### Results for crystals of space group P6_3/mmc (band gap, volume per atom and birefringence)

The table lists 9 crystals of space group P6_3/mmc with their band gap, volume per atom and birefringence. Every value comes from my PBE calculations in the unnamed code.

| crystal | band gap (eV) | volume per atom (Å³) | birefringence, extraordinary less ordinary index |
|---|---|---|---|
| AlN | 3.3 | 10.0 | 0.1124 |
| CaClF | 5.5 | 18.7 | -0.0132 |
| LaAgO2 | 2.9 | 19.7 | -0.0391 |
| YAgO2 | 2.5 | 16.8 | -0.0451 |
| ScAgO2 | 2.2 | 14.1 | -0.0829 |
| YCuO2 | 2.7 | 15.6 | -0.1230 |
| CuScO2 | 2.4 | 13.0 | -0.1559 |
| LiGaO2 | 2.7 | 11.1 | -0.2486 |
| AlCuO2 | 1.8 | 10.2 | -0.3210 |

I see a general trend: a larger band gap usually comes with a higher birefringence. An exception I noticed is LiGaO2: its band gap of 2.7 eV is above the 2.2 eV of ScAgO2, but its birefringence, -0.2486, is lower than the -0.0829 I get for ScAgO2. If I take only the 3 crystals that contain copper, the birefringence averages -0.2000. The others average -0.0527. Band gaps calculated with PBE are usually smaller than measured ones. With PBE, calculated volumes usually come out slightly too large, so the densities are slightly too low.